Lattice parameter a, density, band gap and formation energy calculated for crystals of space group I4_1/a

The following table reports calculated lattice parameter a, density, band gap and formation energy for 11 crystals of space group I4_1/a, obtained with PBE in Quantum ESPRESSO. The calculated densities are expected to be slightly too low, since PBE usually gives volumes slightly larger than measured.

<table>
<tr><th>crystal</th><th>a (Å)</th><th>density (g/cm³)</th><th>band gap (eV)</th><th>formation energy (eV/atom)</th></tr>
<tr><td>ZrV2H4</td><td>5.453</td><td>5.6</td><td>0.000</td><td>-0.345</td></tr>
<tr><td>LuVO4</td><td>4.973</td><td>7.1</td><td>2.539</td><td>-3.011</td></tr>
<tr><td>KCoO4</td><td>5.414</td><td>2.7</td><td>0.434</td><td>-0.714</td></tr>
<tr><td>Li4HN</td><td>4.856</td><td>1.2</td><td>1.976</td><td>-0.400</td></tr>
<tr><td>CaMoO4</td><td>5.284</td><td>4.1</td><td>3.383</td><td>-2.562</td></tr>
<tr><td>YVO4</td><td>5.064</td><td>4.7</td><td>2.724</td><td>-3.010</td></tr>
<tr><td>Li4PH</td><td>5.320</td><td>1.2</td><td>1.203</td><td>-0.540</td></tr>
<tr><td>YMn2O4</td><td>5.717</td><td>5.5</td><td>0.000</td><td>-2.324</td></tr>
<tr><td>HfV2H4</td><td>5.419</td><td>8.2</td><td>0.000</td><td>-0.319</td></tr>
<tr><td>TaAlO4</td><td>4.805</td><td>7.6</td><td>3.600</td><td>-2.845</td></tr>
<tr><td>KMoO4</td><td>5.804</td><td>3.2</td><td>0.000</td><td>-1.712</td></tr>
</table>

Values of the lattice parameter a span the interval between 4.805 Å, found for TaAlO4, and 5.804 Å, found for KMoO4. For the majority of entries, a crystal whose band gap is larger than that of another has a smaller lattice parameter a. This trend is not without exceptions. CaMoO4 has a larger band gap than Li4HN (3.383 eV against 1.976 eV), yet its lattice parameter a is larger (5.284 Å against 4.856 Å).